The table below lists the maximum atomic spin moments of 7 crystals of space group I4_1/amd, as calculated with HSE06 in VASP. Prior to these calculations, all structures were relaxed with PBEsol. The mean atomic mass is included for reference. It is obtained from the formula, not from the calculations.

```
crystal  max. spin moment of an atom (μB)  mean atomic mass (u)
GdNbO4                              6.845                 52.36
TbVO4                               5.891                 45.64
DyNbO4                              4.911                 53.23
MgFe2O4                             4.216                 28.57
CdFe2O4                             4.207                 41.16
Fe2PO5                              3.988                 27.83
ZnCr2O4                             2.849                 33.34
```

GdNbO4 is found to have the largest maximum atomic spin moment in the table (6.845 μB), while ZnCr2O4 has the smallest (2.849 μB). A larger maximum atomic spin moment tends to go with a higher mean atomic mass in this table. This does not hold for GdNbO4 and DyNbO4. The maximum atomic spin moment of GdNbO4 is larger (6.845 μB against 4.911 μB), but its mean atomic mass is lower (52.36 u against 53.23 u). A similar maximum atomic spin moment does not imply a similar mean atomic mass: MgFe2O4 and CdFe2O4, at 4.216 μB and 4.207 μB, have a mean atomic mass of 28.57 u and 41.16 u respectively.